Here we collect the elastic constant C12 and mean nearest-neighbour distance of 7 crystals that contain silicon. Every value was calculated with SevenNet-0+D3(BJ), using SevenNet 0.13.0.

```
crystal     structure  C12 (GPa)  mean nearest-neighbour distance (Å)
TiSiO4          F-43m     108.31                                1.658
HfSi2SnO8       I-4m2      68.00                                1.717
ZrHfSiGeO8        I-4     178.31                                1.793
Mg2SiSnO6          R3     143.78                                1.889
Cd2SiGeO6          R3     143.04                                1.903
ZnGa2SiAs4      I-42m      55.61                                2.406
Ru4SiGe3           R3     117.88                                2.433
```

In this table, the mean nearest-neighbour distance and the elastic constant C12 show no clear relation to each other. Of all the crystals in the table, Ru4SiGe3 has the largest mean nearest-neighbour distance at 2.433 Å, while TiSiO4 has the smallest mean nearest-neighbour distance at 1.658 Å. With mean nearest-neighbour distance values of 2.406 Å and 2.433 Å, ZnGa2SiAs4 and Ru4SiGe3 are hard to tell apart, but their elastic constant C12 of 55.61 GPa and 117.88 GPa sets them clearly apart. Calculations of this kind do not tell us whether all of these crystals can actually be made. Some of them exist only on paper.